Calculated values of lattice parameter a, net spin moment per atom and formation energy across crystals of space group P4_2/m

Using PBE+U as implemented in VASP 6.6.1, we computed the lattice parameter a, net spin moment per atom and formation energy of 6 crystals of space group P4_2/m. The table below summarizes these values.

```
crystal   a (Å)  net moment per atom (μB)  formation energy (eV/atom)
K2Cr4O9    5.78                       0.0                       -1.93
FeOF       6.65                       0.0                       -2.13
Rb2Cr4O9   5.82                       0.5                       -1.94
Cs2Cr4O9   5.88                       0.5                       -1.96
Rb2Mn4O9   5.84                       0.8                       -1.64
K2Mn4O9    5.80                       0.8                       -1.62
```

Among these crystals, FeOF has the largest lattice parameter a at 6.65 Å, while K2Cr4O9 has the smallest at 5.78 Å. In general, the lattice parameter a is smaller where the formation energy is higher, although the trend is not strict. An exception is Rb2Mn4O9: its formation energy is higher than that of K2Cr4O9 (-1.64 eV/atom against -1.93 eV/atom), yet its lattice parameter a is larger (5.84 Å against 5.78 Å).